Lattice parameter a, elastic constant C13 and minimum optical phonon frequency across crystals of space group P3m1 that contain phosphorus

This table holds calculated values of lattice parameter a, elastic constant C13 and minimum optical phonon frequency for 15 crystals of space group P3m1 that contain phosphorus. The calculations used SevenNet-l3i5 and were run in SevenNet 0.13.0.

```
crystal    a (Å)  C13 (GPa)  min. optical phonon at Γ (cm⁻¹)
In3AsPN    4.060      42.82                               30
In3SbAsP   4.417      25.76                               34
AlGa3Sb3P  4.239      28.74                               37
Al3AsPN    3.759      56.42                               43
AlInBiP    4.381      31.15                               48
In3AsP2    4.263      31.66                               49
Ga3SbAsP   4.099      36.36                               51
Al2InAsP2  4.033      31.65                               60
Al3As2P    3.993      41.58                               69
Ta2WMoP4   3.292     188.14                               83
AlCo2Ag2P  3.931      73.00                               88
TaNbMo2P4  3.295     175.31                               95
Ti2NbP2C   3.266     148.56                              103
AlB2SbP2   3.545      39.12                              106
Al2PN      3.434      66.61                              143
```

At the top of the minimum optical phonon frequency range stands Al2PN with 143 cm⁻¹. At the bottom stands In3AsPN with 30 cm⁻¹. As the lattice parameter a grows, the minimum optical phonon frequency tends to fall, though not in every case. An exception appears between AlInBiP (lattice parameter a 4.381 Å, minimum optical phonon frequency 48 cm⁻¹) and In3AsPN (lattice parameter a 4.060 Å, minimum optical phonon frequency 30 cm⁻¹). The lattice parameter a is larger for AlInBiP, but its minimum optical phonon frequency is higher. Ga3SbAsP and Al3AsPN do not follow the tendency either. Ga3SbAsP reaches the larger lattice parameter a of the two (4.099 Å against 3.759 Å), yet its minimum optical phonon frequency (51 cm⁻¹) is higher than that of Al3AsPN (43 cm⁻¹). Averaged over the 7 crystals that contain arsenic, the minimum optical phonon frequency is 48 cm⁻¹. The remaining crystals average 88 cm⁻¹. Some of these crystals exist only on paper, and calculations like these cannot show which of them can be made.